Computed band gap and volume per atom for crystals of space group Pmmm

Listed below are the band gap and volume per atom of 7 crystals of space group Pmmm, as calculated with MS-B86bl in VASP 6.6.1.

```
crystal	band gap (eV)	volume per atom (Å³)
AlNiCuIr	0.0	12.3
AlCoNiIr	0.0	12.3
AlFeNiIr	0.0	12.6
AlInSe2	0.0	24.3
TiSi3O8	1.4	8.7
Si3SnO8	3.4	9.1
Si3GeO8	4.3	8.3
```

A larger band gap usually comes with a smaller volume per atom in this table, with some exceptions. Against this tendency, Si3SnO8 has a larger band gap than TiSi3O8 (3.4 eV against 1.4 eV) but a larger volume per atom (9.1 Å³ against 8.7 Å³).